## Calculated density, mean nearest-neighbour distance and formation energy for crystals that contain ruthenium

The table lists density, mean nearest-neighbour distance and formation energy for 10 crystals that contain ruthenium. All values were calculated at the PET-OMAD-S level with UPET 0.3.1.

\begin{tabular}{lrrrr}
\hline
crystal & structure & density (g/cm³) & mean nearest-neighbour distance (Å) & formation energy (eV/atom) \\
\hline
LaRu4P12 & Im-3 & 5.9 & 2.3524 & -0.762 \\
RuTe2 & Pnnm & 8.7 & 2.6202 & -0.311 \\
LaLuRu6Si4 & P6/mmm & 9.0 & 2.5311 & -0.616 \\
La2Ru6SiGe3 & P-6m2 & 9.2 & 2.5821 & -0.472 \\
RuMoN & I-4m2 & 10.1 & 2.0446 & -0.056 \\
RuGe & P2\_13 & 10.3 & 2.4409 & -0.329 \\
RuPb2 & rutile & 11.1 & 2.6619 & 0.309 \\
GaRu3 & P6\_3/mmc & 11.5 & 2.6318 & 0.049 \\
RuRe & R-3m & 17.0 & 2.7031 & 0.030 \\
RuW3 & P2/m & 17.8 & 2.6843 & 0.137 \\
\hline
\end{tabular}

A higher formation energy mostly goes with a higher density. One exception: formation energy is -0.311 eV/atom for RuTe2 and -0.472 eV/atom for La2Ru6SiGe3, while density is 8.7 g/cm³ for RuTe2 and 9.2 g/cm³ for La2Ru6SiGe3, so the density of RuTe2 is lower despite its higher formation energy. Crystals that contain lanthanum (3 entries) have a mean formation energy of -0.617 eV/atom, the others one of -0.024 eV/atom. The largest value of formation energy belongs to RuPb2 (0.309 eV/atom), the smallest to LaRu4P12 (-0.762 eV/atom).